A table of formation energy, minimum optical phonon frequency, mean nearest-neighbour distance and maximum zone-centre phonon frequency without LO shift for crystals that contain carbon

The formation energy, minimum optical phonon frequency, mean nearest-neighbour distance and maximum zone-centre phonon frequency without LO shift of 13 crystals that contain carbon fill the table below. None of these numbers is measured. UPET 0.3.1 computes them all with PET-OMAD-S.

| crystal | formation energy (eV/atom) | min. optical phonon at Γ (cm⁻¹) | mean nearest-neighbour distance (Å) | max. phonon at Γ, no LO shift (cm⁻¹) |
|---|---|---|---|---|
| Zr3Hf2C2N3 (Immm) | -1.624 | 110.75 | 2.2648 | 601.81 |
| Hf2TaC3 (P-3m1) | -0.953 | 112.42 | 2.2597 | 658.18 |
| Si2Ge2SnC (I-4m2) | 0.357 | 63.45 | 2.2394 | 531.74 |
| Si2Ge2PbC (Cm) | 0.312 | 47.40 | 2.2015 | 853.62 |
| TaMoSnC (Pmm2) | 0.884 | -65.06 | 2.1881 | 650.68 |
| ReC2 (P6_3/mmc) | 1.262 | -186.06 | 2.0864 | 690.01 |
| Ti2VC3 (I4/mmm) | -0.807 | 232.19 | 2.0849 | 713.66 |
| HfV5CN5 (P3m1) | -1.169 | 90.97 | 2.0476 | 698.75 |
| ZrGeC2 (P3m1) | 0.252 | 106.28 | 2.0322 | 669.64 |
| Si3GeC2 (C222) | 0.177 | 143.17 | 2.0038 | 693.03 |
| Ti2V2CN (C2/m) | -0.953 | -253.16 | 1.9974 | 794.40 |
| Si4SnC5 (R3m) | 0.045 | 98.06 | 1.9070 | 899.65 |
| GeSnC4 (P3m1) | 1.122 | -43.27 | 1.8122 | 1224.37 |

The mean nearest-neighbour distance ranges from 1.8122 Å for GeSnC4 up to 2.2648 Å for Zr3Hf2C2N3. Crystals with a higher maximum zone-centre phonon frequency without LO shift mostly have a smaller mean nearest-neighbour distance. Compare Si2Ge2PbC with ZrGeC2. The maximum zone-centre phonon frequency without LO shift is higher for Si2Ge2PbC, 853.62 cm⁻¹ against 669.64 cm⁻¹, and still the mean nearest-neighbour distance of Si2Ge2PbC is larger: 2.2015 Å against 2.0322 Å.

The phonon table follows a common convention: it writes imaginary frequencies as negative values. Any such value signals that the structure is not stable as it stands.